I calculated the maximum zone-centre phonon frequency without LO shift, minimum optical phonon frequency and volume per atom of 12 crystals that contain aluminium with r2SCAN in the unnamed plane-wave code. The results are in the table.

```
crystal           max. phonon at Γ, no LO shift (cm⁻¹)  min. optical phonon at Γ (cm⁻¹)  volume per atom (Å³)
Al2Se3 (I4_1md)                                    461                            53.87                  27.9
Al2CoO4 (spinel)                                   783                           200.70                   9.5
ScZnAlO4 (R3m)                                     711                           112.05                  10.8
AlIn3O6 (R3)                                       650                           138.28                  11.5
Al2GaSb3 (Imm2)                                    316                            64.67                  29.3
AlB3P4 (P-43m)                                     706                           229.53                  13.9
Al2In3SbN4 (Cm)                                    665                            67.27                  16.2
TiAl3 (I4/mmm)                                     361                           206.09                  15.5
AlInP2 (P-4m2)                                     413                           107.49                  23.0
Al3SbAsP (P3m1)                                    423                            60.27                  24.1
NbAl5 (P6_322)                                     378                           126.44                  16.0
AlWS4 (Cmmm)                                       442                          −159.06                  19.0
```

The volume per atom ranges from 9.5 Å³ for Al2CoO4 to 29.3 Å³ for Al2GaSb3. Crystals with a larger volume per atom mostly have a lower minimum optical phonon frequency, though not without exceptions. Al2GaSb3 and AlWS4 go against this. The volume per atom of Al2GaSb3 is larger (29.3 Å³ against 19.0 Å³), but its minimum optical phonon frequency is higher (64.67 cm⁻¹ against −159.06 cm⁻¹). TiAl3 and ScZnAlO4 do not fit the tendency either. With 15.5 Å³, the volume per atom of TiAl3 is larger than the 10.8 Å³ of ScZnAlO4, but the minimum optical phonon frequency of TiAl3 is higher, at 206.09 cm⁻¹ against 112.05 cm⁻¹. Split the table by whether the crystals contain oxygen: the 3 that do average 10.6 Å³ in volume per atom, the others 20.5 Å³. Read any negative phonon frequency in the table as imaginary. An imaginary frequency means the structure is not stable in this form.